Results for point defects in crystals that contain germanium: change in volume per atom, distance to the site's neighbours and substitution energy

We ran PET-OMAD-S calculations in UPET 0.3.1 for 16 point defects in crystals that contain germanium, and the table gives their change in volume per atom, distance to the site's neighbours and substitution energy.

```
crystal      crystal structure                      defect  change in volume (%)  mean distance to neighbours (Å)  substitution energy (eV)
Co2Ni2Si7Ge               Fmm2  In-doped, cell of 24 atoms                  3.28                           2.4700                     1.537
Si3GeC2                   Pmm2  In-doped, cell of 24 atoms                  2.45                           2.2879                     0.505
Pt4Si3Ge                    Pm  Sb-doped, cell of 32 atoms                  2.23                           2.7964                     1.164
SiGe7                     P3m1  In-doped, cell of 32 atoms                  1.91                           2.5529                     0.578
LaIrGe3                   I4mm  Sb-doped, cell of 25 atoms                  1.88                           2.5383                     0.355
SiGe2Sn                    R3m  Bi-doped, cell of 32 atoms                  1.07                           2.7614                     0.657
Si6GeC5                   Pmm2  Ga-doped, cell of 48 atoms                  0.64                           2.0390                     0.819
Ge4Sn                      R3m  Sb-doped, cell of 30 atoms                  0.49                           2.6465                     0.377
Li2CdGeSe4               I-42m  In-doped, cell of 40 atoms                  0.27                           2.6281                     0.096
Hf2Ge                   I4/mcm  Ga-doped, cell of 24 atoms                  0.19                           2.7748                     0.723
Ti4Si5Ge3                   C2  Al-doped, cell of 36 atoms                  0.08                           2.7020                     0.218
WSiGe                     Pmmn  Al-doped, cell of 24 atoms                 −0.10                           2.6757                    −0.467
ZnGeSeC                    R3m  Cl-doped, cell of 28 atoms                 −0.24                           2.4699                    −0.705
NiPdSiGe                    Pm  Al-doped, cell of 32 atoms                 −0.32                           2.5661                    −0.547
SiGe5C2                   P3m1  Ga-doped, cell of 32 atoms                 −0.60                           2.3531                    −0.139
SiGe3                     R-3m   B-doped, cell of 32 atoms                 −2.83                           2.1325                     0.639
```

In this table, the distance to the site's neighbours and the change in volume per atom are not related in any clear way. The defects are neutral, and their energies refer to atoms exchanged with the pure elements.